Computed work function and density of states near the Fermi level for films with (11-20) faces

The table lists work function and density of states near the Fermi level for 8 films with (11-20) faces, all computed with r2SCAN in the unnamed plane-wave code.

```
crystal              crystal structure                     film  work function (eV)  DOS within 0.2 eV of the Fermi level (states/eV per atom)
Sr5Zn2Al3Ge5(11-20)                  –  11 Å, Zn at the surface                3.24                                                        0.4
ScTe(11-20)                  NiAs type                    6.1 Å                3.31                                                        0.7
ThLuAl6(11-20)                   P-6m2                   15.7 Å                3.78                                                        0.4
Ta2N(11-20)                      P-31m                    5.3 Å                3.92                                                        0.9
SnBi2(11-20)                         –  14 Å, Sn at the surface                4.20                                                        0.4
TiWPC(11-20)                       R3m                    9.4 Å                4.24                                                        0.5
Al6Cu3Ir(11-20)                      –   8 Å, Al at the surface                4.72                                                        0.3
Ni2SbAs(11-20)                   P-6m2                    9.4 Å                4.81                                                        0.6
```

Here the density of states near the Fermi level and the work function look unrelated. The density of states near the Fermi level ranges from 0.3 states/eV per atom for Al6Cu3Ir(11-20) to 0.9 states/eV per atom for Ta2N(11-20). The 3 crystals that contain aluminium have a mean density of states near the Fermi level of 0.4 states/eV per atom, the others 0.6 states/eV per atom.